For 10 films with (11-20) faces that contain selenium, we worked out the ionisation energy, minimum direct gap and electron affinity. The method was PBEsol, and the program was VASP 6.6.1. The table shows the values.

| crystal | crystal structure | film | ionisation energy (eV) | minimum direct gap (eV) | electron affinity (eV) |
|---|---|---|---|---|---|
| HgSe(11-20) | wurtzite | 10.9 Å | 5.4 | 0.52 | 4.84 |
| ZnSnTeSe(11-20) | R3m | 6.1 Å | 4.6 | 0.43 | 4.35 |
| Ge4SnTe4Se(11-20) | R3m | 6.3 Å | 4.7 | 0.49 | 4.33 |
| GeSb2Se4(11-20) | R-3m | 7.6 Å | 4.8 | 0.59 | 4.23 |
| Cd2SnTeSe2(11-20) | P3m1 | 8.4 Å | 4.4 | 0.36 | 4.13 |
| NaSbTeSe(11-20) | R3m | 6.3 Å | 4.6 | 0.64 | 4.00 |
| Mg3ZnSe4(11-20) | R-3m | 7.6 Å | 5.1 | 1.25 | 3.90 |
| NaInSe2(11-20) | R-3m | 6.0 Å | 4.7 | 0.95 | 3.75 |
| GePb4Te4Se(11-20) | R3m | 4.4 Å | 4.7 | 0.97 | 3.75 |
| MgZn2SeS2(11-20) | P3m1 | 5.9 Å | 5.9 | 2.50 | 3.43 |

The electron affinity is largest for HgSe(11-20), at 4.84 eV. It is smallest for MgZn2SeS2(11-20), at 3.43 eV. The minimum direct gap and the electron affinity tend to move in opposite directions. A crystal with a larger minimum direct gap usually has a smaller electron affinity. An exception is HgSe(11-20). Its minimum direct gap is larger than that of Cd2SnTeSe2(11-20), at 0.52 eV against 0.36 eV. Its electron affinity is larger, though, at 4.84 eV against 4.13 eV.